# Formation energy and lattice parameter a of crystals of space group P-6m2 that contain sulfur

For this part of the report we calculated the formation energy and lattice parameter a of 9 crystals of space group P-6m2 that contain sulfur using rev-vdW-DF2 in CP2K, and the results are collected in the table. Only the mean atomic mass is not a calculated result here. It follows from the formula alone.

| crystal | mean atomic mass (u) | formation energy (eV/atom) | a (Å) |
|---|---|---|---|
| ZnSnS2 | 62.05 | -0.56 | 3.864 |
| ZrWS4 | 67.22 | -1.20 | 3.356 |
| NbSeS | 67.98 | -1.04 | 3.406 |
| CdSnS2 | 73.81 | -0.39 | 4.147 |
| HgSnS2 | 95.86 | -0.17 | 4.148 |
| W2Se3S | 106.11 | -0.65 | 3.278 |
| TaMo3Te6S2 | 108.21 | -0.37 | 3.521 |
| HfWTe2S2 | 113.61 | -0.64 | 3.330 |
| WTeS | 114.50 | -0.40 | 3.363 |

The lattice parameter a ranges from 3.278 Å for W2Se3S up to 4.148 Å for HgSnS2. Crystals with a larger lattice parameter a mostly also have a higher formation energy.

ZrWS4 and W2Se3S depart from this pattern. The lattice parameter a is larger for ZrWS4 (3.356 Å) than for W2Se3S (3.278 Å), yet the formation energy of ZrWS4, at -1.20 eV/atom, is lower than the -0.65 eV/atom found for W2Se3S. NbSeS and HfWTe2S2 also break the pattern: NbSeS has the larger lattice parameter a (3.406 Å against 3.330 Å), yet its formation energy of -1.04 eV/atom is lower than the -0.64 eV/atom of HfWTe2S2. ZrWS4 and HfWTe2S2 have nearly the same lattice parameter a (3.356 Å and 3.330 Å), but their formation energies are clearly different (-1.20 eV/atom and -0.64 eV/atom).